For 9 point defects in crystals that contain vanadium, the table lists defect formation energy and outward shift of the neighbours. These are calculated values, obtained with PBEsol in VASP 6.6.1.

```
crystal   crystal structure                                      defect  defect formation energy (eV)  mean outward shift of neighbours (Å)
Sr3VMnO8                R3m   O vacancy (site 3 of 4), cell of 25 atoms                           4.6                                 0.853
VSnO4                  Cmmm                 V vacancy, cell of 23 atoms                           7.3                                 0.152
NbVC2                 P-6m2                Nb vacancy, cell of 35 atoms                           4.1                                 0.129
NbVC                   P3m1                 C vacancy, cell of 26 atoms                           2.6                                 0.073
VReB4                 P-6m2                Re vacancy, cell of 23 atoms                           6.7                                 0.020
Ta2V                 I4/mmm                Ta vacancy, cell of 26 atoms                           3.3                                 0.004
TiVO4                  Cmmm          V-on-Ti antisite, cell of 24 atoms                           1.9                                -0.035
V2ZnO6                   C2          V-on-Zn antisite, cell of 36 atoms                          -1.9                                -0.164
Ta3VO10                 P-4  Ta vacancy (4-fold site), cell of 27 atoms                          17.3                                -0.339
```

The outward shift of the neighbours ranges from -0.339 Å for the Ta vacancy in Ta3VO10 up to 0.853 Å for the O vacancy in Sr3VMnO8. Comparing defect formation energy with outward shift of the neighbours across these crystals, I find no recognisable pattern. The defect energies are for neutral defects, with atoms exchanged with the pure elements.